Table of formation energy and mean nearest-neighbour distance for crystals that contain copper

The following table gives formation energy and mean nearest-neighbour distance for 12 crystals that contain copper. Each value is a calculated one. The method is r2SCAN, and the program is the unnamed code. Not all of these crystals may be possible to make. The calculations do not settle this, and some exist only on paper.

| crystal | structure | formation energy (eV/atom) | mean nearest-neighbour distance (Å) |
|---|---|---|---|
| HfTaCu2 | P-6m2 | 0.31 | 2.788 |
| TiCuAgRu | P4mm | -0.14 | 2.587 |
| Cu4AgSn | F-43m | 0.05 | 2.605 |
| HfZnCu2Se4 | I-42m | -0.75 | 2.443 |
| Ni3CuO4 | Fmmm | -0.98 | 1.872 |
| Al5Ni2Cu3 | Cm | -0.39 | 2.428 |
| Ni2CuSn | P3m1 | -0.06 | 2.535 |
| TiCu4Ir | F-43m | -0.19 | 2.497 |
| V3Cu2 | I4/mmm | 0.01 | 2.516 |
| Cu2HgSnS4 | Pmn2_1 | -0.40 | 2.352 |
| NiCuPd2Sn4 | C2/m | -0.30 | 2.607 |
| CuPd | CsCl type | -0.13 | 2.581 |

There is a trend between the mean nearest-neighbour distance and the formation energy. Crystals with a larger mean nearest-neighbour distance mostly show a higher formation energy. NiCuPd2Sn4 and V3Cu2 go against this trend. NiCuPd2Sn4 has the larger mean nearest-neighbour distance of the two, 2.607 Å against 2.516 Å. Yet its formation energy is lower: -0.30 eV/atom against 0.01 eV/atom. Of all crystals here, HfTaCu2 has the largest mean nearest-neighbour distance, with 2.788 Å. At the other end is Ni3CuO4, with 1.872 Å.